**Results for point defects in crystals that contain germanium: distance to the site's neighbours and change in volume per atom**

For 18 point defects in crystals that contain germanium, the distance to the site's neighbours and change in volume per atom were calculated with PBE in the unnamed code. The results follow.

| crystal | crystal structure | defect | mean distance to neighbours (Å) | change in volume (%) |
|---|---|---|---|---|
| AlGaGeO5 | Pc | Sn-doped, cell of 32 atoms | 2.183 | 4.42 |
| SiGe5Sn2 | R3m | 25% Bi | 2.829 | 2.87 |
| Si2GeC | Pmn2_1 | 25% B | 2.016 | 2.70 |
| Si7Ge8Sn | Cm | Sb-doped, cell of 32 atoms | 2.684 | 2.43 |
| Si2Ge13Sn | P3m1 | Bi-doped, cell of 48 atoms | 2.803 | 1.83 |
| Si4GeSnC4 | Cm | Al-doped, cell of 30 atoms | 2.033 | 1.03 |
| SiGe5Sn4 | Imm2 | 12.5% Sb | 2.700 | 0.91 |
| SiGe2Pb | Pmn2_1 | 12.5% Bi | 2.805 | 0.68 |
| MgGeN2 | R3m | C-doped, cell of 64 atoms | 1.845 | 0.62 |
| Ge | diamond | 1.85% P | 2.472 | 0.39 |
| Ge3C5 | P-43m | As-doped, cell of 64 atoms | 1.963 | 0.23 |
| LaIrGe3 | I4mm | 6.67% Ga | 2.632 | -0.02 |
| WMoSi2Ge2 | Cmmm | Al-doped, cell of 36 atoms | 2.684 | -0.13 |
| Pt2SiGe | Pmc2_1 | Zn-doped, cell of 32 atoms | 2.746 | -0.15 |
| HfGe2Sn | R3m | 7.14% As | 2.684 | -0.25 |
| Si7Ge4Sn | Cm | 7.14% P | 2.405 | -0.40 |
| Ge4Te3S | Cm | 12.5% Ga | 2.601 | -0.42 |
| Ge2Sn2C | Cm | 25% In | 2.261 | -1.35 |

The distance to the site's neighbours and the change in volume per atom show no evident connection here. No crystal in the table exceeds the change in volume per atom of Sn-doped AlGaGeO5, which is 4.42 %. None falls below that of Ge2Sn2C with 25% In, which is -1.35 %.